Below are calculated values of effective electron mass, density, Poisson's ratio and volume per atom for 6 crystals of two elements. All calculations used optB88-vdW in CP2K.

```
crystal,electron mass (mₑ),density (g/cm³),Poisson's ratio,volume per atom (Å³)
TiC (zinc blende),0.7,3.763,0.38,13.2
WS2 (P6_3/mmc),0.6,7.466,0.23,18.4
HfSe2 (CdI2 type),0.5,7.236,0.23,25.7
MgS (rock salt),0.3,2.599,0.18,18.0
GeS (Pnma),0.3,3.934,0.23,22.1
PtS2 (CdI2 type),0.3,7.632,0.21,18.8
```

The Poisson's ratio and the effective electron mass tend to rise together. Where the Poisson's ratio is higher, the effective electron mass is mostly larger. The Poisson's ratio ranges from 0.18 for MgS to 0.38 for TiC.